Calculations with HSE06@PBE in GPAW gave minimum direct gap, electron affinity and ionisation energy for 13 films with (110) faces. The table collects the results. The structures used here come from an earlier relaxation with PBEsol.

| crystal | crystal structure | film | minimum direct gap (eV) | electron affinity (eV) | ionisation energy (eV) |
|---|---|---|---|---|---|
| MgSiAs2(110) | I-42d | 6.3 Å | 0.94 | 4.5 | 5.5 |
| MgZnO2(110) | P4/mmm | 10.6 Å | 4.30 | 2.9 | 5.9 |
| Y2Si2O7(110) | C2/m | 10.7 Å | 5.94 | 1.7 | 7.6 |
| ZrHfO4(110) | I4_1/a | 7.1 Å | 5.64 | 1.4 | 7.0 |
| AlN(110) | zinc blende | 13.9 Å | 4.12 | 2.6 | 6.6 |
| Cd2As2O7(110) | C2/m | 16.4 Å | 3.84 | 5.0 | 8.5 |
| Pb5TeSe4(110) | C2/m | 8.2 Å | 1.36 | 3.5 | 4.9 |
| K3Sb(110) | Fm-3m | 8.9 Å | 0.73 | 2.5 | 3.1 |
| MgO(110) | rock salt | 11.9 Å | 3.72 | 2.3 | 6.0 |
| AgCl(110) | rock salt | 21.2 Å | 2.47 | 4.2 | 6.6 |
| InP(110) | zinc blende | 22.9 Å | 1.57 | 4.0 | 5.6 |
| CdS(110) | zinc blende | 6.2 Å | 2.68 | 3.8 | 6.5 |
| LiI(110) | rock salt | 6.3 Å | 4.14 | 2.0 | 6.1 |

Where the ionisation energy is higher, the minimum direct gap is usually larger too. Compare AgCl(110) with MgZnO2(110). The ionisation energy of AgCl(110) is higher: 6.6 eV against 5.9 eV. The minimum direct gap of AgCl(110) is smaller: 2.47 eV against 4.30 eV. Of the crystals in the table, Y2Si2O7(110) has the largest minimum direct gap, at 5.94 eV. The smallest minimum direct gap belongs to K3Sb(110), at 0.73 eV. The mean minimum direct gap is 4.69 eV for crystals that contain oxygen. There are 5 of them. The remaining crystals average 2.25 eV.